Maximum atomic spin moment and gap between filled and empty levels of point defects in crystals that contain oxygen

In this section we look at 10 point defects in crystals that contain oxygen, whose maximum atomic spin moment and gap between filled and empty levels were calculated with PBE in CP2K and are given in the table below. All crystal structures had first been relaxed with PBEsol, and the calculations were then carried out on those structures.

```
crystal    crystal structure                                                               defect  max. spin moment of an atom (μB)  gap between filled and empty levels (eV)
ZnN2O6                  Pa-3                                           In-doped, cell of 36 atoms                             0.086                                     0.000
LaYAl2O6                 R32                                         Al vacancy, cell of 39 atoms                             0.460                                     0.074
TiSnO4                 F-43m                                           Ga-doped, cell of 24 atoms                             0.201                                     0.000
ScInCu2O4               C2/m  N-doped, −0.75% biaxial strain in the (001) plane, cell of 32 atoms                             0.206                                     0.000
Zr2HfTiO8                I-4                                                               25% Lu                             0.117                                     0.000
TiSnPb2O6               I4mm                                     O interstitial, cell of 31 atoms                             1.242                                     0.363
Sr4Sb2O               I4/mmm                                                                5% Bi                             0.461                                     0.000
YScSi2O7                  C2                                                              7.14% N                             0.903                                     1.338
Li3TaO4               Pmn2_1                                    Ta interstitial, cell of 33 atoms                             0.630                                     0.385
MgAlInO4                 R3m                                           Au-doped, cell of 28 atoms                             0.465                                     0.268
```

In most cases, a crystal with a larger gap between filled and empty levels also has a larger maximum atomic spin moment, though this should be read as a tendency rather than a strict rule. The tendency does not hold for the Al vacancy in LaYAl2O6 and Sr4Sb2O with 5% Bi. With a larger gap between filled and empty levels (0.074 eV against 0.000 eV), the Al vacancy in LaYAl2O6 still has a smaller maximum atomic spin moment (0.460 μB against 0.461 μB).